## Calculated volume per atom and band gap of crystals that contain strontium

Below are 13 crystals that contain strontium. For each one the volume per atom and band gap were calculated with PBEsol, using VASP 6.6.1.

```
crystal                 volume per atom (Å³)  band gap (eV)
Sr3SbP (Pmm2)                          39.94           0.22
SrAl2CdSb (P3m1)                       27.08           0.00
Sr4P2O (I4/mmm)                        25.75           1.08
Sr3P4 (Fdd2)                           25.16           0.81
SrGa2Cd2 (I4/mmm)                      22.76           0.00
BaSrAl8 (P4/nmm)                       22.39           0.00
SrHF (P4/nmm)                          16.12           2.65
Ba2Sr3Ta2Nb2O15 (P3m1)                 13.62           3.06
Sr3Nb2SnO9 (P-3m1)                     13.18           0.00
Sr3LaTa3O12 (R3m)                      12.99           3.21
Sr2HfRuO6 (C2/m)                       12.68           0.00
Sr2MnWO6 (Fm-3m)                       12.14           0.00
SrCaNbGaO6 (I-4)                       11.82           3.64
```

Sort the crystals by volume per atom. The band gap then rises and falls without a clear trend.